**Gap between filled and empty levels and defect formation energy of point defects in crystals that contain sulfur**

We ran rev-vdW-DF2 calculations in Quantum ESPRESSO for 12 point defects in crystals that contain sulfur. The table gives the resulting gap between filled and empty levels and defect formation energy for each of them.

```
crystal     crystal structure                                                                        defect  gap between filled and empty levels (eV)  defect formation energy (eV)
PdSeS                  P2_1/c                                    Pd vacancy (site 1 of 2), cell of 23 atoms                                       0.0                         1.363
W4Se7S                   P3m1                               S-on-W antisite (site 1 of 4), cell of 36 atoms                                       0.0                         4.596
GeSb2Te3S                 R3m                            Ge-on-Te antisite (next to 6 Sb), cell of 28 atoms                                       0.0                         1.215
MoSnS4                  P-6m2  S-on-Sn antisite, +2.4% biaxial strain in the (0001) plane, cell of 24 atoms                                       0.0                         2.329
Mo2Te3S                  P3m1                             S-on-Mo antisite (next to 6 Te), cell of 24 atoms                                       0.0                         2.234
W2Te2SeS                 P3m1                     Te-on-W antisite (next to 3 S and 3 Te), cell of 24 atoms                                       0.0                         3.895
GeSb2Te2S2                R3m                                             Sb interstitial, cell of 29 atoms                                       0.0                         1.655
W2Mo2Te5S3                 Pm                             Te-on-W antisite (next to 6 Te), cell of 24 atoms                                       0.0                         2.988
Mo4Te7S                  P3m1                                    Mo vacancy (site 4 of 4), cell of 35 atoms                                       0.0                         3.306
ZnIn2S4                   R3m                                           In-on-Zn antisite, cell of 28 atoms                                       0.0                         0.167
GeSb2S4                   R3m                                             Sb interstitial, cell of 29 atoms                                       0.0                         2.113
W2SeS3                   P3m1                                              F interstitial, cell of 25 atoms                                       0.0                         1.885
```

The highest defect formation energy in the table belongs to the S-on-W antisite in W4Se7S, with 4.596 eV, and the lowest to the In-on-Zn antisite in ZnIn2S4, with 0.167 eV. The defect formation energy does not follow the gap between filled and empty levels in any clear way in this set. The mean defect formation energy is 3.341 eV for the 4 crystals that contain tungsten and 1.798 eV for all others.